# Exercise: comparing electron affinity and minimum direct gap across films that contain gallium

Let us work through a set of 9 films that contain gallium. Their electron affinity and minimum direct gap were calculated with GPAW at the r2SCAN level and are listed below. Keep in mind that the geometries come from an earlier relaxation with PBE.

| crystal | crystal structure | film | electron affinity (eV) | minimum direct gap (eV) |
|---|---|---|---|---|
| Ga4SbAs2P(010) | Cm | 8.2 Å | 3.92 | 1.51 |
| Al3Ga2As3P2(100) | Imm2 | 8.0 Å | 4.10 | 1.54 |
| AlGa5N6(10-10) | P31m | 4.8 Å | 4.09 | 1.70 |
| GaAs(110) | zinc blende | 4.1 Å | 3.68 | 2.08 |
| Ga3AlN4(010) | Cm | 6.4 Å | 3.72 | 2.43 |
| Al2GaAsP2(11-20) | P3m1 | 3.9 Å | 3.65 | 2.50 |
| GaAlP2(11-20) | R3m | 3.9 Å | 3.69 | 2.55 |
| AlGa2N3(010) | Imm2 | 9.5 Å | 3.69 | 2.59 |
| AlGaAsN(11-20) | P3m1 | 3.6 Å | 3.12 | 2.62 |

As a rule, a larger electron affinity tends to come with a smaller minimum direct gap in this table, though not in every case. Compare AlGa2N3(010) and Al2GaAsP2(11-20). AlGa2N3(010) has the larger electron affinity, 3.69 eV against 3.65 eV. But its minimum direct gap, 2.59 eV, is larger than the 2.50 eV of Al2GaAsP2(11-20). The largest electron affinity in the table belongs to Al3Ga2As3P2(100) (4.10 eV). The smallest belongs to AlGaAsN(11-20) (3.12 eV).